Crystals of space group Cc: minimum direct gap, effective electron mass and mean nearest-neighbour distance

Listed here are 7 crystals of space group Cc together with their minimum direct gap, effective electron mass and mean nearest-neighbour distance. The values come from r2SCAN calculations run in VASP.

| crystal | minimum direct gap (eV) | electron mass (mₑ) | mean nearest-neighbour distance (Å) |
|---|---|---|---|
| TiSiN2O | 2.8 | 6.109 | 1.707 |
| Si3Ge3N8 | 4.1 | 0.382 | 1.750 |
| TiSnO4 | 4.5 | 3.706 | 1.829 |
| YNbCd2O6 | 3.2 | 0.657 | 2.048 |
| Ga2TeSeS | 2.3 | 0.402 | 2.388 |
| GaIn2AsP2 | 1.0 | 0.067 | 2.447 |
| SnSeS | 1.9 | 0.323 | 2.457 |

Crystals with a larger mean nearest-neighbour distance tend to have a smaller effective electron mass. The trend does not hold for YNbCd2O6 and Si3Ge3N8. Although YNbCd2O6 has a larger mean nearest-neighbour distance (2.048 Å versus 1.750 Å), its effective electron mass is larger, at 0.657 mₑ compared with 0.382 mₑ. Of the crystals listed, 3 contain oxygen. Their mean effective electron mass is 3.491 mₑ, compared with 0.293 mₑ for the others. The largest effective electron mass in the table belongs to TiSiN2O, at 6.109 mₑ, and the smallest to GaIn2AsP2, at 0.067 mₑ.

Whether every crystal here can be made is beyond what these calculations show. Some of them exist only on paper.